### Calculated maximum atomic spin moment and density of states near the Fermi level for films that contain nickel

Calculations with r2SCAN+rVV10 in VASP 6.6.1 provide the maximum atomic spin moment and density of states near the Fermi level of the 11 films that contain nickel compiled below. Geometries were taken from a prior relaxation with PBEsol.

```
crystal         crystal structure                     film  max. spin moment of an atom (μB)  DOS within 0.2 eV of the Fermi level (states/eV per atom)
TiNi2W(110)                P4/mmm                    7.5 Å                               0.8                                                      0.966
TlNi2SO(101)                    –    7 Å, O at the surface                               1.1                                                      0.606
VNi2RuSi4(110)                  –    8 Å, V at the surface                               1.7                                                      0.378
MnNi2Sb(110)              Heusler                    6.3 Å                               4.1                                                      0.689
CoNiSi2(110)                 Pmm2                    6.5 Å                               0.8                                                      0.486
CoNi(11-20)                  R-3m                    7.3 Å                               2.0                                                      1.006
Fe3NiPt(001)                    –  13 Å, Pt at the surface                               3.0                                                      0.602
CoNiRu2(110)                 Pmmm                    8.4 Å                               1.8                                                      1.127
FeNi(11-20)               WC type                    7.4 Å                               3.1                                                      0.744
MnFeNi(110)                  I4mm                    5.2 Å                               4.0                                                      0.649
MnNi2Sn(110)              Heusler                    8.4 Å                               4.1                                                      0.572
```

The lowest density of states near the Fermi level in the table is that of VNi2RuSi4(110) (0.378 states/eV per atom), and the highest density of states near the Fermi level is that of CoNiRu2(110) (1.127 states/eV per atom). No clear relation between maximum atomic spin moment and density of states near the Fermi level is apparent in this table. Separating the 3 crystals that contain cobalt from the others gives mean density of states near the Fermi level values of 0.873 states/eV per atom and 0.651 states/eV per atom, respectively.